Calculations with PBE, performed in VASP 6.6.1, provide the band gap, volume per atom and formation energy of the 16 crystals of space group Aem2 tabulated below.

```
crystal      band gap (eV)  volume per atom (Å³)  formation energy (eV/atom)
In2CdSe4             0.742                30.427                      −0.568
In2CuAgSe4           0.000                27.307                      −0.401
ZnCdSn2Sb4           0.000                34.532                      −0.031
Zn4TeSe2S            1.110                24.087                      −0.644
BaTiSnPbO6           2.781                15.241                      −2.240
MgZnCdHgTe4          0.613                34.125                      −0.481
GaInAg2Te4           0.000                33.540                      −0.257
Sc2GaBN4             1.482                10.917                      −1.085
InCuO                0.000                17.803                      −0.448
In2CdTe2Se2          0.651                33.960                      −0.463
Li3PSeS3             2.407                20.686                      −0.894
LaYCuO4              0.000                13.303                      −2.587
AlGa                 0.000                20.040                       0.062
Al2GaBN4             3.016                 9.571                      −0.947
Cu2ZnSnSe4           0.000                24.243                      −0.340
ZnAl2Se4             1.809                24.900                      −0.819
```

The data suggest an inverse link between band gap and formation energy, in the sense that a lower formation energy is mostly found together with a larger band gap. The trend does not hold for all pairs. The band gap of In2CdSe4 is larger than that of LaYCuO4 (0.742 eV against 0.000 eV), but its formation energy is higher (−0.568 eV/atom against −2.587 eV/atom). The 4 crystals that contain copper have a mean band gap of 0.000 eV, compared with 1.218 eV for the remaining ones.